Here I report calculated ionisation energy, mean nearest-neighbour distance and surface energy for 12 films that contain caesium. All values come from PBEsol calculations carried out in GPAW.

| crystal | crystal structure | film | ionisation energy (eV) | mean nearest-neighbour distance (Å) | surface energy (J/m²) |
|---|---|---|---|---|---|
| CsI3(010) | Pnma | 10.2 Å | 5.60 | 3.129 | 0.1 |
| CsI(110) | CsCl type | 6.4 Å | 5.04 | 3.824 | 0.1 |
| CsRbCl2(10-10) | P-3m1 | 16.0 Å | 6.28 | 3.251 | 0.2 |
| Cs2NaFeF6(110) | Fm-3m | 6.1 Å | 5.63 | 2.165 | 0.4 |
| Cs2BrCl(11-20) | R-3m | 10.0 Å | 5.36 | 3.372 | 0.2 |
| Cs2SnF6(11-20) | P-3m1 | 6.3 Å | 7.70 | 2.169 | 0.3 |
| CsAuBr3(100) | I4/mmm | 15.3 Å | 6.12 | 2.735 | 0.1 |
| Cs2GeCl6(111) | Fm-3m | 17.7 Å | 6.54 | 2.593 | 0.1 |
| CsLi2Cl3(110) | Cmcm | 14.6 Å | 6.96 | 2.506 | 0.1 |
| CsCl(110) | rock salt | 7.3 Å | 5.36 | 3.385 | 0.2 |
| Cs2SnI6(111) | Fm-3m | 20.0 Å | 5.60 | 3.122 | 0.1 |
| Cs2NaScI6(110) | Fm-3m | 16.8 Å | 5.75 | 3.094 | 0.1 |

Crystals with a larger mean nearest-neighbour distance tend to have a lower ionisation energy. An exception is found for CsRbCl2(10-10) and Cs2NaFeF6(110): the mean nearest-neighbour distance of CsRbCl2(10-10) is larger (3.251 Å against 2.165 Å), yet its ionisation energy is higher (6.28 eV against 5.63 eV). Cs2NaFeF6(110) and Cs2SnF6(11-20) have nearly the same mean nearest-neighbour distance (2.165 Å and 2.169 Å) but clearly different ionisation energies (5.63 eV and 7.70 eV). In terms of ionisation energy, Cs2SnF6(11-20) (7.70 eV) and CsI(110) (5.04 eV) mark the two ends of the set.